Crystals that contain yttrium: density, Poisson's ratio and shear modulus

For 8 crystals that contain yttrium, the density, Poisson's ratio and shear modulus shown below come from calculations with BEEF-vdW, run in VASP 6.6.1.

| crystal | structure | density (g/cm³) | Poisson's ratio | shear modulus (GPa) |
|---|---|---|---|---|
| Y3Al4Ni | Im-3m | 4.2 | 0.34 | 24.38 |
| Y2Sc2O | P4/mmm | 4.3 | 0.24 | 42.89 |
| Y3ScO | Pm-3m | 4.7 | 0.34 | 23.92 |
| BaYSe2F | P4/mmm | 4.8 | 0.26 | 30.21 |
| Y3AlO | Pm-3m | 4.8 | 0.25 | 50.55 |
| Y3GaO | Pm-3m | 5.6 | 0.26 | 47.36 |
| Y3InO | Pm-3m | 6.0 | 0.26 | 46.19 |
| YGaO3 | cubic perovskite | 6.0 | 0.27 | 100.48 |

The density climbs steadily along Y3AlO 4.8 g/cm³, Y3GaO 5.6 g/cm³, Y3InO 6.0 g/cm³, where one element is swapped for the next one down its group. Where the density is higher, the shear modulus is mostly higher too. Y3InO and Y3AlO go against this tendency. Y3InO has the higher density (6.0 g/cm³ against 4.8 g/cm³), yet its shear modulus is lower than that of Y3AlO: 46.19 GPa compared with 50.55 GPa.